# Table of crystals of space group P4mm with their densities

Below you'll find densities for 18 crystals of space group P4mm. These are calculated values (PBEsol, run in VASP). The mean atomic mass doesn't come out of the calculations at all. It is fixed by the formula.

```
crystal      mean atomic mass (u)  density (g/cm³)
W3MoS12                        65             3.71
Na4Mn4As3P                     47             4.24
LiSnO3                         35             4.33
BaCu2AsP                       74             5.34
Mg2ZnHgSe4                     79             6.13
LaCeFe2Si2                     74             6.74
CoNi3Si2Ge2                    55             7.59
Fe2CoNi                        57             8.68
InFeCuMo                       83             9.42
Fe2CoPd                        69             9.53
HfTiZnPd                      100            10.16
TiAlCoIr                       82            10.37
In4Au3Sn                      146            11.16
CdFeCoPb                      109            11.16
TaCo3Ru3Mo                     95            12.32
Fe2CoPt                        91            12.48
CoCuPtRu                      105            13.87
CoPtRhRu                      114            14.55
```

At the top end for density is CoPtRhRu with 14.55 g/cm³. At the bottom is W3MoS12 with 3.71 g/cm³. Crystals with a higher mean atomic mass mostly have a higher density as well, though not in every case. It doesn't hold for BaCu2AsP and Fe2CoNi. With 74 u against 57 u, BaCu2AsP has the higher mean atomic mass of the two, yet its density (5.34 g/cm³) is lower than that of Fe2CoNi (8.68 g/cm³). Why is BaCu2AsP less dense when its atoms are heavier? They take up more room, 23.041 Å³ per atom versus 10.962 Å³ for Fe2CoNi, and with density being mean atomic mass divided by volume per atom, that's the whole story. Mg2ZnHgSe4 also goes against the trend when compared with Fe2CoPd. Its mean atomic mass is higher at 79 u against 69 u, while its density is lower at 6.13 g/cm³ against 9.53 g/cm³. Even though its atoms are heavier, Mg2ZnHgSe4 comes out less dense than Fe2CoPd. The reason is the volume per atom, 21.352 Å³ for Mg2ZnHgSe4 versus 12.072 Å³ for Fe2CoPd. Since density is mean atomic mass divided by that volume, the extra room more than cancels the extra mass. Look at Fe2CoNi 8.68 g/cm³, Fe2CoPd 9.53 g/cm³, Fe2CoPt 12.48 g/cm³: one element changes down a group, and the density increases every time.